For 9 crystals that contain nitrogen, the table gives the density, band gap and mean nearest-neighbour distance. The values come from calculations with vdW-DF, carried out in SIESTA 5.4.2. The mean atomic mass in the table comes from the chemical formula, not from the calculations.

```
crystal            density (g/cm³)  band gap (eV)  mean nearest-neighbour distance (Å)  mean atomic mass (u)
TaN (NiAs type)               14.6           0.00                               2.2433                  97.5
Ta2Nb4C3N3 (P3m1)              9.9           0.00                               2.2282                  67.6
ZrNbN2 (P3m1)                  6.0           0.00                               2.0755                  53.0
NbVN2 (Fdd2)                   7.0           0.00                               2.1417                  43.0
GaAlN2 (P-4m2)                 4.5           2.69                               1.9395                  31.2
ScBN2 (Pmma)                   3.3           0.64                               1.6254                  20.9
AlN (P-6m2)                    2.6           2.04                               1.8287                  20.5
AlB5N6 (Amm2)                  2.2           2.71                               1.4903                  13.8
BN (P-6m2)                     2.2           4.41                               1.4626                  12.4
```

As a rule, a higher mean atomic mass goes with a smaller band gap, though the rule need not hold for every pair. GaAlN2 and ScBN2 form an exception. The mean atomic mass of GaAlN2 (31.2 u) is higher than that of ScBN2 (20.9 u). Even so, the band gap of GaAlN2 (2.69 eV) is larger than that of ScBN2 (0.64 eV). The 3 crystals that contain niobium have a mean band gap of 0.00 eV. The others average 2.08 eV.